Results for point defects in crystals that contain aluminium: change in volume per atom and distance to the site's neighbours

Below are calculated values of change in volume per atom and distance to the site's neighbours for 7 point defects in crystals that contain aluminium. All calculations used r2SCAN in VASP.

```
crystal      crystal structure                      defect  change in volume (%)  mean distance to neighbours (Å)
Sc2Al3In2N7                R3m                    16.7% Si                -1.822                           1.9743
Al3Pd2                   P-3m1  Zn-doped, cell of 30 atoms                 0.014                           2.5802
Al4Ag3                  I4/mmm                    16.7% Au                 0.124                           2.9211
Ti5Al2C3                  R-3m                    16.7% Pb                 1.443                           3.0144
ScAlCO                    R-3m   P-doped, cell of 32 atoms                 3.004                           2.2556
AlGa2As3                Cmc2_1  Te-doped, cell of 24 atoms                 3.144                           2.6993
AlCuO2                P6_3/mmc   S-doped, cell of 32 atoms                 4.636                           2.1594
```

The distance to the site's neighbours does not follow the change in volume per atom in any clear way here. The extremes of change in volume per atom are 4.636 % for S-doped AlCuO2 and -1.822 % for Sc2Al3In2N7 with 16.7% Si.